Each of the 11 crystals of the NiAs type in the table has its lattice parameter a and formation energy listed, as calculated with PBE in VASP.

| crystal | a (Å) | formation energy (eV/atom) |
|---|---|---|
| YN | 3.4106 | -1.38 |
| YTe | 4.2436 | -1.33 |
| LiAu | 4.0205 | -0.42 |
| TaCu | 4.0320 | 0.61 |
| LaTe | 4.4546 | -1.52 |
| NiSi | 3.5102 | -0.40 |
| ZrGe | 3.8181 | -0.58 |
| MnSb | 4.0928 | -0.04 |
| ScTe | 4.1294 | -1.17 |
| FeSb | 4.0167 | 0.02 |
| InSb | 4.2627 | 0.04 |

We see no clear relation between the formation energy and the lattice parameter a here.